The following table contains the maximum shift of a host atom and outward shift of the neighbours of 9 germanium vacancies in crystals that contain carbon. None of the values are measured. They were obtained from calculations with r2SCAN in VASP 6.6.1.

| crystal | crystal structure | defect | max. shift of a host atom (Å) | mean outward shift of neighbours (Å) |
|---|---|---|---|---|
| Ge2PbC3 | P3m1 | Ge vacancy (site 1 of 2), cell of 23 atoms | 0.271 | 0.262 |
| SiGe2C | R3m | Ge vacancy (4-fold site), cell of 27 atoms | 0.440 | -0.354 |
| Ge3C | P-6m2 | Ge vacancy (site 3 of 3), cell of 31 atoms | 0.467 | -0.443 |
| Ge7C | P-43m | Ge vacancy (next to 1 C), cell of 31 atoms | 0.375 | 0.375 |
| Si2Ge3C | P3m1 | Ge vacancy (next to 3 Ge and 1 Si), cell of 23 atoms | 0.232 | -0.193 |
| Si2GeC | Cmm2 | Ge vacancy (site 2 of 2), cell of 31 atoms | 1.624 | -0.489 |
| Si4Ge2SnC3 | P3m1 | Ge vacancy (4-fold site), cell of 29 atoms | 0.446 | -0.375 |
| MgGeCS | Pmm2 | Ge vacancy, cell of 31 atoms | 0.330 | 0.325 |
| Si5Ge2SnC4 | Cm | Ge vacancy (next to 4 Si), cell of 23 atoms | 0.785 | -0.255 |

Among the crystals in the table, the Ge vacancy in Si2GeC has the largest maximum shift of a host atom, at 1.624 Å, and the Ge vacancy in Si2Ge3C the smallest, at 0.232 Å. A larger outward shift of the neighbours usually goes together with a smaller maximum shift of a host atom in this table. A case that does not fit is that of the Ge vacancy in Ge7C and the Ge vacancy in Si2Ge3C. The outward shift of the neighbours is 0.375 Å for the Ge vacancy in Ge7C and -0.193 Å for the Ge vacancy in Si2Ge3C, and the maximum shift of a host atom is 0.375 Å and 0.232 Å, so the crystal with the larger outward shift of the neighbours here has the larger maximum shift of a host atom.